For 10 films with (0001) faces, the surface energy and mean nearest-neighbour distance were calculated with PET-OMat-S+D3(BJ), using UPET 0.3.1. The results are given in the table below.

| crystal | crystal structure | film | surface energy (J/m²) | mean nearest-neighbour distance (Å) |
|---|---|---|---|---|
| B6As(0001) | R-3m | 7.9 Å | 3.3 | 1.745 |
| Si3N4(0001) | P6_3/m | 5.9 Å | 3.0 | 1.665 |
| Ge3N4(0001) | P6_3/m | 4.7 Å | 2.3 | 1.798 |
| Al2O3(0001) | R-3c | 4.4 Å | 2.1 | 1.746 |
| Rh2O3(0001) | R-3c | 4.7 Å | 1.4 | 1.934 |
| Lu2O3(0001) | P-3m1 | 11.5 Å | 1.1 | 2.211 |
| Gd2O3(0001) | P-3m1 | 5.8 Å | 1.0 | 2.320 |
| Sc2O3(0001) | P-3m1 | 5.6 Å | 0.8 | 2.124 |
| CaMg2Bi2(0001) | P-3m1 | 22.8 Å | 0.7 | 2.957 |
| LaCl3(0001) | P6_3/m | 8.7 Å | 0.5 | 2.804 |

Of the crystals in the table, B6As(0001) has the highest surface energy, at 3.3 J/m², and LaCl3(0001) has the lowest, at 0.5 J/m². In most cases, a larger mean nearest-neighbour distance goes together with a lower surface energy. One exception: B6As(0001) has a larger mean nearest-neighbour distance than Si3N4(0001) (1.745 Å against 1.665 Å), while the surface energy of B6As(0001) is higher (3.3 J/m² against 3.0 J/m²). Two crystals with nearly equal mean nearest-neighbour distance are B6As(0001) (1.745 Å) and Al2O3(0001) (1.746 Å). Their surface energy still differs clearly: 3.3 J/m² for B6As(0001), 2.1 J/m² for Al2O3(0001).